**Crystals that contain phosphorus: mean nearest-neighbour distance, density and shear modulus**

For 7 crystals that contain phosphorus, the table gives the mean nearest-neighbour distance, density and shear modulus as calculated with MACE-MPA-0 using MACE 0.3.16. The mean atomic mass is not a calculated result but follows from the formula.

| crystal | mean nearest-neighbour distance (Å) | density (g/cm³) | shear modulus (GPa) | mean atomic mass (u) |
|---|---|---|---|---|
| Al2B3P3N2 (Cm) | 1.780 | 2.789 | 35 | 20.73 |
| B6P5N (P31m) | 1.843 | 2.899 | 96 | 19.48 |
| Si2As3PO14 (P1) | 1.671 | 4.082 | 73 | 26.79 |
| GaB2PN2 (I-4m2) | 1.765 | 4.342 | 91 | 25.06 |
| PrP (rock salt) | 2.974 | 5.428 | 55 | 85.94 |
| In4As3P (I-42m) | 2.622 | 5.150 | 23 | 89.38 |
| Al4In3As3P4 (R3m) | 2.470 | 3.934 | 32 | 57.22 |

Where the shear modulus is higher, the mean atomic mass is usually lower. Si2As3PO14 has a higher shear modulus than Al2B3P3N2 (73 GPa against 35 GPa). Its mean atomic mass, at 26.79 u, is nevertheless higher than the 20.73 u of Al2B3P3N2. At 96 GPa, the shear modulus of B6P5N is the highest in the table. That of In4As3P, at 23 GPa, is the lowest. For the 3 crystals that contain boron, the mean shear modulus comes to 74 GPa. For the others it comes to 46 GPa. Such calculations leave open whether all of these crystals can be made. Several are known only on paper.